This table summarises the Debye temperature and shear modulus of 11 crystals of space group Cm. Each value comes from a SevenNet-l3i5 calculation run in SevenNet.

```
crystal       elastic Debye temperature (K)  shear modulus (GPa)
Ga2In3Sb3As2                            191                17.35
ZrHfGe2O8                               427                51.84
Mg4ZnCd2O7                              528                67.18
Ba3PbS2O10                              169                 8.45
Ni3AgSn2Sb                              240                30.00
NbW2C3                                  546               168.83
ZrHfN2                                  501               122.83
Zn2CdNiO4                               255                18.20
AlGa4SbAs3P                             292                30.29
Hf3Nb4C3N4                              508               122.40
Mg2TiSn3O10                             486                57.48
```

The Debye temperature and the shear modulus broadly move together: crystals with a higher Debye temperature mostly show a higher shear modulus. For Mg4ZnCd2O7 and ZrHfN2 the pattern is reversed: Mg4ZnCd2O7 has the higher Debye temperature (528 K vs 501 K) but the lower shear modulus (67.18 GPa vs 122.83 GPa). The highest shear modulus in the table belongs to NbW2C3, at 168.83 GPa, and the lowest to Ba3PbS2O10, at 8.45 GPa. The calculations cannot confirm that all of these crystals can be made. Some have so far been described only on paper.